Computed band gap and density for crystals of space group Pm

The table that follows gathers 9 crystals of space group Pm together with their band gap and density. The values are not measured but calculated, with r2SCAN as implemented in the unnamed plane-wave code.

| crystal | band gap (eV) | density (g/cm³) |
|---|---|---|
| Ge2CN4 | 1.52 | 5.03 |
| GeC2N4 | 2.25 | 4.58 |
| ZrC | 0.00 | 6.30 |
| Si5CN8 | 2.35 | 3.23 |
| Ge2SiN4 | 3.43 | 4.67 |
| SiC5N8 | 3.32 | 3.49 |
| Al | 0.00 | 2.81 |
| Si7C | 0.00 | 2.50 |
| GaAl3N4 | 4.14 | 4.03 |

The 6 crystals that contain nitrogen have a mean band gap of 2.83 eV, the others one of 0.00 eV. I can see no clear relation between band gap and density in this table.